**Calculated density and mean nearest-neighbour distance, crystals of space group P3m1**

18 crystals of space group P3m1, each with its density and mean nearest-neighbour distance. The numbers come from my PBE calculations in VASP. These results say nothing about whether each crystal can actually be made, and some have never left paper.

\begin{tabular}{lrr}
\hline
crystal & density (g/cm³) & mean nearest-neighbour distance (Å) \\
\hline
Co5Ag6Au & 10.41 & 2.640 \\
Co7Pd3 & 9.79 & 2.509 \\
Co5NiAg6 & 9.55 & 2.618 \\
Mg2CdHg3O6 & 9.17 & 2.299 \\
ZrCrMo4N6 & 8.31 & 2.156 \\
Al2GaBBi4 & 6.67 & 2.641 \\
YGaBi2 & 6.08 & 2.869 \\
CuAg2Br2Cl & 5.94 & 2.766 \\
LaCuO2 & 5.72 & 2.250 \\
NbGaC2 & 5.62 & 2.030 \\
B2SbAs & 5.60 & 2.139 \\
AlGa3Sb4 & 4.99 & 2.691 \\
ScGa2N3 & 4.92 & 2.000 \\
Zn5CdSe3S3 & 4.68 & 2.421 \\
Zn5PbS6 & 4.53 & 2.396 \\
Li6AlSn5 & 4.47 & 2.901 \\
MgZnSe2 & 4.07 & 2.513 \\
CsRbGeF6 & 3.99 & 2.119 \\
\hline
\end{tabular}

The density and the mean nearest-neighbour distance show no clear connection here.